Densities across a set of crystals of three elements

We have now calculated the densities for 13 crystals of three elements, using PBE+D3(BJ) in CP2K, and the results are collected in the table. The mean atomic mass needs no calculation, since the formula fixes it.

\begin{tabular}{lrr}
\hline
crystal & density (g/cm³) & mean atomic mass (u) \\
\hline
NaLiCl2 (P4/mmm) & 2.19 & 25 \\
SnSiO4 (I-4) & 3.38 & 35 \\
SrCuO2 (Cmcm) & 5.22 & 46 \\
Al2BAs3 (P3m1) & 4.06 & 48 \\
LaCuO2 (R-3m) & 5.33 & 59 \\
CuInS2 (I-42d) & 4.75 & 61 \\
In3As2P (P3m1) & 5.23 & 88 \\
AlGa2Sb3 (Imm2) & 5.03 & 89 \\
GaIn3As4 (P-43m) & 5.41 & 89 \\
AlBiSe3 (R3c) & 6.33 & 95 \\
Ba2AgSb (Heusler) & 5.99 & 126 \\
In4Bi3Sb (I4mm) & 8.53 & 151 \\
Bi3SbTe6 (Pm) & 7.41 & 151 \\
\hline
\end{tabular}

Where the density is higher, the mean atomic mass is usually higher too. A case that breaks the pattern is LaCuO2 next to AlGa2Sb3. Its density is higher, 5.33 g/cm³ compared with 5.03 g/cm³, and still its mean atomic mass is lower, 59 u compared with 89 u. Although the atoms of AlGa2Sb3 are heavier than those of LaCuO2, AlGa2Sb3 is less dense. Each atom in AlGa2Sb3 occupies 29.228 Å³, compared with 18.256 Å³ in LaCuO2, and that larger volume accounts for the difference.